### Volume per atom, density of states near the Fermi level and formation energy for a set of crystals of two elements

We calculated the volume per atom, density of states near the Fermi level and formation energy of 16 crystals of two elements with revTPSS in VASP and give the results in the table. The mean atomic mass is not a calculated result. It follows directly from the formula.

```
crystal	structure	mean atomic mass (u)	volume per atom (Å³)	DOS within 0.2 eV of the Fermi level (states/eV per atom)	formation energy (eV/atom)
HgPb	WC type	203.9	26.7	0.4	-0.005
PtW	Pmma	189.5	14.9	0.6	-0.255
CdBi2	P6/mmm	176.8	29.0	0.6	0.087
CdPb	WC type	159.8	26.2	0.5	0.085
Ta3Pd2	I4/mmm	151.1	16.4	0.7	-0.291
ZnPb	WC type	136.3	22.8	0.4	0.267
SnSb	rock salt	120.2	28.3	0.4	-0.055
InSn	CsCl type	116.8	26.0	0.5	-0.044
PtSi	zinc blende	111.6	19.4	0.4	-0.216
InAg7	Fm-3m	108.7	17.2	0.2	-0.043
LiPb	WC type	107.1	23.3	0.4	-0.202
HfN	rock salt	96.2	11.5	0.3	-1.864
TiRh	CsCl type	75.4	14.6	1.4	-0.707
InP	rock salt	72.9	20.6	0.5	-0.013
HfAl3	I4/mmm	64.9	16.8	0.3	-0.413
NbN	zinc blende	53.5	13.6	0.7	-0.542
```

No crystal here has a formation energy above that of ZnPb, which is 0.267 eV/atom, and none has one below that of HfN, which is -1.864 eV/atom. The volume per atom and the formation energy tend to go together. A larger volume per atom usually comes with a higher formation energy. This does not hold for SnSb against ZnPb. With 28.3 Å³ its volume per atom is larger than the 22.8 Å³ of ZnPb, but its formation energy is lower: -0.055 eV/atom compared with 0.267 eV/atom. For ZnPb 0.267 eV/atom, CdPb 0.085 eV/atom, HgPb -0.005 eV/atom, where one element moves down its group, the formation energy goes down at each step.